The table lists the Young's modulus and formation energy of 8 crystals of four elements, calculated with MACE-MPA-0+D3(BJ) in MACE 0.3.16.

```
crystal	Young's modulus (GPa)	formation energy (eV/atom)
Zn5CdTe2S4 (Cm)	62	-0.65
AlCd2AgTe4 (I-42m)	33	-0.31
NaLiY2S4 (P1)	91	-1.97
Ga2InCuO4 (P-6m2)	162	-1.55
W2TeSe2S (Cm)	92	-0.53
Zr2TiSe3S3 (P3m1)	58	-1.41
Na2ZnSnO4 (P1)	144	-1.85
Zn2Al3GaO8 (R-3m)	241	-2.62
```

In most cases, the crystal with the higher Young's modulus has the lower formation energy. Ga2InCuO4 and NaLiY2S4 go against this. Ga2InCuO4 has the higher Young's modulus (162 GPa against 91 GPa), yet its formation energy is higher: −1.55 eV/atom against −1.97 eV/atom. Similar Young's modulus, different formation energy: NaLiY2S4 has 91 GPa and −1.97 eV/atom, W2TeSe2S has 92 GPa and −0.53 eV/atom.